For 10 point defects in crystals that contain gallium, the maximum shift of a host atom and defect formation energy were calculated with PET-OMat-S, using UPET 0.3.1. The results are collected in the following table.

```
crystal      crystal structure                                                      defect  max. shift of a host atom (Å)  defect formation energy (eV)
GaAlN2                    P3m1           Al-on-Ga antisite (site 2 of 3), cell of 48 atoms                            0.1                          −1.9
Ga4In2AsP5                  Pm  Ga-on-In antisite (next to 2 As and 2 P), cell of 24 atoms                            0.2                          −0.4
Al2GaIn2As5                R3m           Ga-on-In antisite (site 2 of 2), cell of 30 atoms                            0.1                          −0.3
Al4GaInSb6                P3m1           Al-on-Sb antisite (site 4 of 6), cell of 36 atoms                            0.1                           1.6
Al2GaSbAs2                P3m1                         Sb-on-Ga antisite, cell of 24 atoms                            0.2                           1.7
Al2Ga5Sb7                 Imm2                                Al vacancy, cell of 27 atoms                            0.4                           2.0
GaInAs2                     Cm                  As vacancy (site 3 of 6), cell of 23 atoms                            0.5                           2.2
Al2GaSb3                    Cm                  Sb vacancy (site 1 of 4), cell of 35 atoms                            0.7                           2.9
AlGaIn2O6                P-6m2                           In interstitial, cell of 31 atoms                            2.3                           5.2
Al2Ga4PN5                 P3m1                  Al vacancy (site 2 of 2), cell of 35 atoms                            0.6                           7.0
```

In most cases, a crystal with a larger maximum shift of a host atom than another also had a higher defect formation energy. One exception was the Ga-on-In antisite in Ga4In2AsP5: its maximum shift of a host atom was larger than that of the Al-on-Sb antisite in Al4GaInSb6 (0.2 Å against 0.1 Å), yet its defect formation energy, −0.4 eV, was lower than the 1.6 eV of the Al-on-Sb antisite in Al4GaInSb6.